Here are the calculated bulk modulus, mean nearest-neighbour distance and maximum zone-centre phonon frequency without LO shift of 13 crystals that contain silicon. Method: PET-OMat-S, run in UPET.

| crystal | bulk modulus (GPa) | mean nearest-neighbour distance (Å) | max. phonon at Γ, no LO shift (cm⁻¹) |
|---|---|---|---|
| NbSi4C5 (P3m1) | 197.52 | 1.924 | 848.16 |
| SiGe5N8 (I-4) | 193.33 | 1.819 | 841.33 |
| HfVSi8C10 (Cm) | 192.83 | 1.907 | 836.81 |
| MgSiO3 (R-3) | 188.11 | 1.830 | 761.51 |
| BeAl2SiAs4 (I-42m) | 70.25 | 2.356 | 506.00 |
| Hf2CoNi3Si4 (Cm) | 175.98 | 2.378 | 505.09 |
| ZrCoNiSi2 (I-4m2) | 167.05 | 2.388 | 482.73 |
| Si5GePb2 (Cmm2) | 56.00 | 2.486 | 424.95 |
| TiWSi2Ge2 (F222) | 167.70 | 2.571 | 394.35 |
| Ti8Si7Ge (Pmmm) | 122.50 | 2.620 | 380.39 |
| SiGe2Sn (P-4m2) | 54.74 | 2.515 | 349.44 |
| Ti4SiGe (P-6m2) | 133.65 | 2.600 | 339.02 |
| LaPt2SiGe (Pmm2) | 129.05 | 2.646 | 322.85 |

Where the bulk modulus is higher, the maximum zone-centre phonon frequency without LO shift is usually higher too. The trend fails for TiWSi2Ge2 and BeAl2SiAs4. TiWSi2Ge2 has the higher bulk modulus of the two, 167.70 GPa against 70.25 GPa. Still, its maximum zone-centre phonon frequency without LO shift is lower, at 394.35 cm⁻¹ against 506.00 cm⁻¹. In bulk modulus, SiGe2Sn sits at the bottom with 54.74 GPa. NbSi4C5 sits at the top with 197.52 GPa.